## Crystals that contain aluminium: density and volume per atom

Here we collect 13 crystals that contain aluminium together with their density and volume per atom. Every value was calculated with SG4, using VASP.

```
crystal                density (g/cm³)  volume per atom (Å³)
Mg2Al3GaO8 (R-3m)                 4.00                  9.72
AlN (wurtzite)                    3.28                 10.39
AlAgO2 (R-3m)                     6.34                 10.93
Al2CoRu (P4/mmm)                  7.22                 12.30
Al6PtRu5 (C2/m)                   9.00                 13.25
Ti2Al2NiCu2Pt (P-4m2)             8.18                 13.47
Al2PtRu (P4/mmm)                 10.76                 13.51
Ti2Al2Cu2PtRh (P-4m2)             8.59                 13.89
AlPt (P4/mmm)                    12.90                 14.30
Al7Cu (Cmmm)                      3.39                 15.45
AlCuS2 (Pmn2_1)                   3.56                 18.06
AlAs (wurtzite)                   3.72                 22.74
AlInTe2 (I4/mcm)                  5.87                 28.08
```

The volume per atom and the density do not appear to be related in any clear way here. Dividing the mean atomic mass (in u) by the volume per atom (in Å³) and multiplying by 1.6605 gives the density in g/cm³.